### Computed values for crystals that contain tellurium: Fermi velocity and density

Below, the Fermi velocity and density of 6 crystals that contain tellurium are shown. These values were obtained from vdW-DF-C09 calculations in SIESTA 5.4.2. Unlike the other columns, the mean atomic mass is taken from the formula. No calculation is needed for it.

```
crystal,mean Fermi velocity (×10⁵ m/s),density (g/cm³),mean atomic mass (u)
NbTeS (R3m),1.95,6.2,84.2
ZrTeSe (P3m1),4.02,6.1,99.3
SiTe2 (CdI2 type),5.08,5.7,94.4
PtTe2 (CdI2 type),5.83,10.0,150.1
PdTe (NiAs type),5.92,9.0,117.0
InTe (rock salt),9.80,6.7,121.2
```

At the top of the range in Fermi velocity stands InTe, with 9.80 ×10⁵ m/s. At the bottom stands NbTeS, with 1.95 ×10⁵ m/s. In most cases, a higher mean atomic mass goes with a higher Fermi velocity. Exceptions may occur. One exception is ZrTeSe compared with SiTe2: ZrTeSe has the higher mean atomic mass of the two (99.3 u against 94.4 u), yet its Fermi velocity is lower (4.02 ×10⁵ m/s against 5.08 ×10⁵ m/s).